CP2K was used with optB88-vdW for all entries. The table holds volume per atom and formation energy. It covers 17 crystals that contain zirconium.

```
crystal,structure,volume per atom (Å³),formation energy (eV/atom)
ZrPtS4,C2/m,20.989,-1.12
Zr3HfC2N2,Cmmm,12.404,-1.62
ZrHfBr8,P2,32.064,-1.79
ZrPbSe3,R3m,28.753,-1.01
Zr3WTe8,Imm2,30.841,-0.58
ZrNb2IrSi4,Pm,15.857,-0.42
ZrSi5Ge4C2,Pm,17.556,0.15
Zr2Rh,I4/mcm,19.939,-0.58
Zr2WSnSe8,P3m1,25.147,-0.81
Zr2MoN3,P-3m1,11.573,-1.42
ZrSiS,P4/nmm,17.188,-1.36
ZrSiGeN4,Cm,11.443,-0.75
Zr3SeS5,R3,23.145,-1.79
Zr3WTe7Se,Pm,30.265,-0.74
ZrHfSi2Ge2,C2,17.706,-0.41
ZrHfN2,P-6m2,11.844,-2.05
Zr3NbMo2N6,Cm,11.668,-1.23
```

Sort the crystals by volume per atom. The formation energy then shows no clear order. Split the table into two groups. The 5 crystals that contain nitrogen have a mean volume per atom of 11.786 Å³. The rest average 23.288 Å³.